Computed density and mean nearest-neighbour distance: crystals of space group Cmc2_1 that contain carbon

The table lists density and mean nearest-neighbour distance for 7 crystals of space group Cmc2_1 that contain carbon, calculated with SevenNet-l3i5 in SevenNet 0.13.0. Only the mean atomic mass is not a calculated quantity, as it is set by the formula.

```
crystal  density (g/cm³)  mean nearest-neighbour distance (Å)  mean atomic mass (u)
In4CO4              5.16                               2.1099                    59
Si2SnC3             4.82                               1.9476                    35
Si3GeC2             3.43                               1.9165                    30
Ga4CO4              4.62                               1.8998                    39
Si5C                2.34                               2.0734                    25
SiC                 3.06                               1.7548                    20
Al4CO4              2.68                               1.8181                    20
```

Values of density run from 2.34 g/cm³ (Si5C) up to 5.16 g/cm³ (In4CO4). Crystals whose mean atomic mass is higher tend to have a higher density as well. One case against the tendency is Si5C versus SiC: mean atomic mass 25 u against 20 u, but density 2.34 g/cm³ against 3.06 g/cm³, so the density of Si5C is lower. Despite heavier atoms, Si5C is less dense than SiC, since its volume per atom is 18.004 Å³ compared with 10.873 Å³ for SiC. In the series Al4CO4 2.68 g/cm³, Ga4CO4 4.62 g/cm³, In4CO4 5.16 g/cm³, the density increases with each step down the group.